**Computed lattice parameter a and density for a set of crystals of space group Pc that contain silicon**

We compute the lattice parameter a and density of 6 crystals of space group Pc that contain silicon with PBE, using GPAW, and collect the results in the table below. We obtain the mean atomic mass from the chemical formula, not from the calculations.

```
crystal	a (Å)	mean atomic mass (u)	density (g/cm³)
Ti3PdSi4	6.162	45	4.986
Zn2SiSnN4	5.309	42	5.697
Mg2SiGeN4	5.137	26	3.705
Hf2SiSnO8	5.612	53	7.602
Zn2SiGeN4	5.165	36	5.342
PdPtSiGe	7.251	101	10.425
```

The mean atomic mass and the lattice parameter a follow a common trend: where the mean atomic mass is higher, the lattice parameter a is usually larger too. Compared with Ti3PdSi4, Hf2SiSnO8 has a higher mean atomic mass (53 u against 45 u), yet a smaller lattice parameter a (5.612 Å against 6.162 Å), contrary to the trend.